Tabulated minimum direct gaps of crystals that contain magnesium

Calculations with HSE06, carried out in VASP, provide the minimum direct gaps of the 18 crystals that contain magnesium listed below. Structural relaxation was carried out in advance with PBEsol, not with the method used for the values reported here. The values of mean atomic mass were taken from the formulas and are not outputs of the calculations.

| crystal | structure | mean atomic mass (u) | minimum direct gap (eV) |
|---|---|---|---|
| Mg3ZnSn2O8 | R-3m | 36.0 | 3.06 |
| MgTiO3 | P4mm | 24.0 | 4.93 |
| MgZn2Te3 | P3m1 | 89.6 | 2.30 |
| MgHgTe2 | P3m1 | 120.0 | 1.00 |
| MgZn2CdS4 | R3m | 49.5 | 2.86 |
| BaSrMg4Sb4 | P2/m | 80.9 | 1.43 |
| MgHg2SeS2 | P3m1 | 94.8 | 0.79 |
| MgZnSe2 | P6_3mc | 61.9 | 2.79 |
| MgSnO3 | R-3 | 38.2 | 4.59 |
| MgS2 | R-3m | 29.5 | 2.23 |
| Mg2SeS | P-4m2 | 39.9 | 3.85 |
| KMgBi | P4/nmm | 90.8 | 1.09 |
| BaCaMg4As4 | P2/m | 57.4 | 1.81 |
| Mg2ZnO3 | P-3m1 | 27.0 | 5.01 |
| MgS | wurtzite | 28.2 | 4.55 |
| LaMgScO4 | I4mm | 38.9 | 4.50 |
| Mg5ZnSeS5 | P2 | 35.5 | 4.11 |
| MgCd2Te3 | P3m1 | 105.3 | 1.95 |

- The data indicate that mean atomic mass and minimum direct gap tend to move in opposite directions. A higher mean atomic mass is mostly accompanied by a smaller minimum direct gap.
- One exception is Mg2SeS, compared with MgS2. Although the mean atomic mass of Mg2SeS is higher (39.9 u against 29.5 u), its minimum direct gap (3.85 eV) is larger than that of MgS2 (2.23 eV).
- The minimum direct gap ranges from 0.79 eV for MgHg2SeS2 to 5.01 eV for Mg2ZnO3.
- The 5 crystals that contain oxygen have a mean minimum direct gap of 4.42 eV, compared with 2.37 eV for the remaining crystals.